**Crystals that contain nickel and their calculated bulk modulus and elastic constant C33**

The table below lists the bulk modulus and elastic constant C33 of 10 crystals that contain nickel, all of which were calculated with MACE-MPA-0 in MACE.

```
crystal              bulk modulus (GPa)  C33 (GPa)
YVNi2Sn2 (R3m)                    91.76     141.89
TiAlCoNi (P4mm)                  166.18     253.48
Fe4CoNi3 (R3m)                   158.20     304.34
VCoNiSi6 (I4mm)                  142.64     199.36
Fe2Co2Ni (R3m)                   157.99     330.06
Al6NiAg3 (P-3m1)                  86.25     142.06
Ni3IrSi4 (R3)                    195.14     291.74
NbAl5Ni2 (I4/mmm)                149.70     279.56
CoNi3Cu2Sn6 (P-3m1)               94.33     156.18
Fe2Ni3 (I4/mmm)                  185.15     286.37
```

As a rule, though not without exceptions, the crystals with a higher bulk modulus are also those with a higher elastic constant C33. An exception to the trend appears when Fe2Ni3 is compared with Fe2Co2Ni. The bulk modulus of Fe2Ni3, 185.15 GPa, is higher than that of Fe2Co2Ni, 157.99 GPa, and still its elastic constant C33 is lower, 286.37 GPa against 330.06 GPa. The calculated elastic constant C33 reaches its largest value for Fe2Co2Ni, namely 330.06 GPa, and its smallest for YVNi2Sn2, namely 141.89 GPa. Averaged over the 3 crystals that contain iron, the elastic constant C33 comes to 306.92 GPa, compared with 209.18 GPa for the others.